This table covers 7 crystals that contain bismuth. The columns give band gap, effective electron mass and mean nearest-neighbour distance, calculated with PBEsol+D3(BJ) using SIESTA. The formula of each crystal fixes its mean atomic mass. The calculations play no part in it.

```
crystal,band gap (eV),electron mass (mₑ),mean nearest-neighbour distance (Å),mean atomic mass (u)
Ca8Bi4SO (Cmmm),0.779,0.20,2.665,86.0
Ca4Bi2O (I4/mmm),0.686,0.17,2.638,84.9
LiBiBr2Cl2 (Cmmm),2.475,0.56,2.646,74.4
Cs2InBiF6 (Fm-3m),1.583,0.38,2.515,70.4
BiSbO4 (C2/c),2.502,0.71,2.036,65.8
SrBiSbO6 (P312),1.369,0.40,2.102,57.2
KLiBi2O6 (R3),0.301,0.69,2.156,56.0
```

Ca8Bi4SO has the largest mean nearest-neighbour distance in the table, at 2.665 Å. BiSbO4 has the smallest, at 2.036 Å. The mean nearest-neighbour distance and the mean atomic mass tend to rise together. The tendency does not hold for KLiBi2O6 and BiSbO4. KLiBi2O6 has a larger mean nearest-neighbour distance (2.156 Å vs. 2.036 Å). Its mean atomic mass is nonetheless lower (56.0 u vs. 65.8 u).